### Results for crystals that contain silver: density and mean nearest-neighbour distance

Below you will find density and mean nearest-neighbour distance of 9 crystals that contain silver. The numbers come from PBEsol calculations run in VASP 6.6.1. The mean atomic mass in the table is not a calculated result. It follows directly from the formula.

| crystal | structure | density (g/cm³) | mean nearest-neighbour distance (Å) | mean atomic mass (u) |
|---|---|---|---|---|
| AgAu2Pt3 | Amm2 | 18.966 | 2.7667 | 181 |
| Ag2WSnO6 | R-3 | 8.558 | 2.0219 | 61 |
| La3Ag | P6_3/mmc | 7.554 | 3.2387 | 131 |
| RbHfAgTe3 | P2_1/m | 6.677 | 2.9335 | 126 |
| YAgSi | P-62m | 6.455 | 2.7464 | 75 |
| Ag2HgSnSe2S2 | C2 | 6.144 | 2.5076 | 95 |
| ZnAg2SnTe4 | I-4 | 6.062 | 2.6798 | 114 |
| AgSbSe2 | P3m1 | 5.563 | 2.6013 | 97 |
| NaAl2Ag3B2S8 | C2 | 3.809 | 2.1246 | 42 |

Sorting by mean atomic mass mostly sorts by mean nearest-neighbour distance as well: crystals with a higher mean atomic mass generally show a larger mean nearest-neighbour distance. Compare AgSbSe2 with YAgSi: AgSbSe2 has the higher mean atomic mass, 97 u against 75 u, and still its mean nearest-neighbour distance is smaller, 2.6013 Å against 2.7464 Å.